### Table of Poisson's ratio, band gap and estimated Vickers hardness for crystals of space group Cm

The table below gives the Poisson's ratio, band gap and estimated Vickers hardness of 11 crystals of space group Cm, calculated with PBEsol in the unnamed plane-wave code.

<table>
<tr><th>crystal</th><th>Poisson's ratio</th><th>band gap (eV)</th><th>estimated Vickers hardness (GPa)</th></tr>
<tr><td>B6AsN5</td><td>0.157</td><td>0.3</td><td>39.8</td></tr>
<tr><td>Al4GaInN6</td><td>0.271</td><td>2.3</td><td>15.1</td></tr>
<tr><td>AlGaInN3</td><td>0.282</td><td>1.3</td><td>13.3</td></tr>
<tr><td>AlGa3P2N2</td><td>0.264</td><td>0.3</td><td>10.1</td></tr>
<tr><td>Ga7AsP6</td><td>0.241</td><td>1.4</td><td>7.8</td></tr>
<tr><td>AlGaInAs3</td><td>0.270</td><td>0.5</td><td>5.4</td></tr>
<tr><td>AlIn2As2P</td><td>0.285</td><td>0.6</td><td>4.9</td></tr>
<tr><td>In4AsP3</td><td>0.292</td><td>0.3</td><td>4.7</td></tr>
<tr><td>AlGaIn2Sb3As</td><td>0.279</td><td>0.0</td><td>3.9</td></tr>
<tr><td>GaIn4Sb3As2</td><td>0.289</td><td>0.0</td><td>3.6</td></tr>
<tr><td>AlIn4Sb5</td><td>0.288</td><td>0.0</td><td>3.3</td></tr>
</table>

A higher Poisson's ratio usually goes with a lower estimated Vickers hardness in this table. This is a tendency, and it has exceptions. Al4GaInN6 and Ga7AsP6 run against this: Al4GaInN6 has the higher Poisson's ratio (0.271 against 0.241), yet its estimated Vickers hardness is higher (15.1 GPa against 7.8 GPa). Look also at AlGaInN3 and AlGaInAs3. The Poisson's ratio is higher for AlGaInN3, with 0.282 against 0.270 for AlGaInAs3. The estimated Vickers hardness of AlGaInN3, however, is higher: 13.3 GPa for AlGaInN3 against 5.4 GPa for AlGaInAs3.